For 17 crystals that contain indium, the density, formation energy and mean nearest-neighbour distance were calculated with PBEsol using VASP, and the results are collected in the following table. Unlike the other columns, the mean atomic mass is not calculated but follows directly from the formula.

```
crystal      structure  mean atomic mass (u)  density (g/cm³)  formation energy (eV/atom)  mean nearest-neighbour distance (Å)
Y2Sc5InN8           Pm                  39.3              5.4                       -1.71                                2.260
Sc4InN5           C2/m                  36.5              5.3                       -1.62                                2.212
YSc2InN4        P4/mmm                  43.7              5.8                       -1.39                                2.314
Al5InN6             R3                  27.8              4.1                       -1.24                                1.912
K2InAuCl6        Fm-3m                  60.3              3.7                       -1.23                                2.764
ScAl3GaInN6         Cm                  32.9              4.6                       -1.11                                1.930
Ta2InSnS4        P-6m2                  90.5              7.4                       -0.93                                2.540
LaGaIn           P-6m2                 107.8              7.0                       -0.59                                2.871
Al3InAs4            Cc                  61.9              4.3                       -0.37                                2.474
Ga4In3N7           R3m                  51.5              6.5                       -0.29                                1.990
In4CdAs4S          R3m                  90.3              5.4                       -0.27                                2.593
In4Au4Sn3Sb         Pm                 143.8              9.9                       -0.18                                2.833
In4AgAu         P4/mmm                 127.4              9.0                       -0.14                                2.834
In4Ag3Au          P3m1                 122.5             10.0                        0.01                                2.874
InCu2Ag         P4/mmm                  87.4              9.7                        0.02                                2.722
GaInSbN             Pm                  80.1              6.1                        0.06                                2.160
InNiAg2Au          R3m                 117.2             11.8                        0.09                                2.713
```

In most cases, a crystal with a higher mean atomic mass also has a higher formation energy. Against this trend, LaGaIn has a higher mean atomic mass than GaInSbN (107.8 u and 80.1 u), but a formation energy that is lower, -0.59 eV/atom as opposed to 0.06 eV/atom. In the comparison of Y2Sc5InN8 with Al5InN6, the tendency is broken once more. Here Y2Sc5InN8 has the higher mean atomic mass of the two, at 39.3 u against 27.8 u, whereas its formation energy of -1.71 eV/atom is lower than the -1.24 eV/atom of Al5InN6. InNiAg2Au has the highest formation energy in the table, 0.09 eV/atom, and Y2Sc5InN8 the lowest formation energy, -1.71 eV/atom.